For 10 crystals that contain sulfur, the density and volume per atom were calculated with PBE. The program used was the unnamed code. The table below shows the results. The mean atomic mass follows from the chemical formula alone, so it is not a calculated result.

| crystal | structure | density (g/cm³) | mean atomic mass (u) | volume per atom (Å³) |
|---|---|---|---|---|
| GaS5 | P4mm | 1.6 | 38.3 | 39.5 |
| Bi2S | P6/mmm | 8.2 | 150.0 | 30.5 |
| Cd5Se3S2 | R3m | 5.1 | 86.3 | 28.2 |
| Sc2GaS | P6/mmm | 3.0 | 47.9 | 26.9 |
| Cd5HgS6 | P3m1 | 5.0 | 79.6 | 26.2 |
| Sn3PbS4 | Cm | 5.5 | 86.4 | 25.9 |
| WS2 | P-1 | 6.1 | 82.7 | 22.4 |
| CdS | rock salt | 5.8 | 72.2 | 20.7 |
| ZnS | Cm | 4.0 | 48.7 | 20.2 |
| ScS | rock salt | 3.6 | 38.5 | 17.8 |

Crystals with a higher density mostly have a higher mean atomic mass as well. This is a tendency, not a strict rule. Compare WS2 and Sn3PbS4. WS2 has the higher density, 6.1 g/cm³ against 5.5 g/cm³. Its mean atomic mass, however, is lower: 82.7 u against 86.4 u. At first it may seem odd that Sn3PbS4 has the heavier atoms but the lower density. Density, however, is the mean atomic mass divided by the volume per atom. The volume per atom of Sn3PbS4 is 25.9 Å³, against 22.4 Å³ for WS2, and this difference in volume is large enough to decide the comparison. Among these crystals, the density ranges from 1.6 g/cm³ for GaS5 to 8.2 g/cm³ for Bi2S.